# Results for crystals that contain strontium: band gap and effective electron mass

We calculated band gap and effective electron mass for 6 crystals that contain strontium. All values come from r2SCAN calculations carried out in VASP 6.6.1. Structural relaxation was carried out in advance with PBE, and the values were calculated for those structures.

| crystal | band gap (eV) | electron mass (mₑ) |
|---|---|---|
| BaSrO2 (P4/mmm) | 2.638 | 0.5 |
| SrCaZr2O6 (P4/mmm) | 3.836 | 0.5 |
| Sr2TiPbO6 (P4/mmm) | 0.571 | 0.2 |
| Ba2SrHf3O9 (Cmmm) | 4.168 | 0.5 |
| Sr2HfSnO6 (I4/m) | 4.594 | 0.4 |
| SrTi2PbO6 (Fm-3m) | 2.245 | 0.7 |

In this table, band gap and effective electron mass show no clear relation to each other. The band gap ranges from 0.571 eV for Sr2TiPbO6 to 4.594 eV for Sr2HfSnO6.

Whether every crystal considered here can be made is not something these calculations can establish, and some exist only on paper.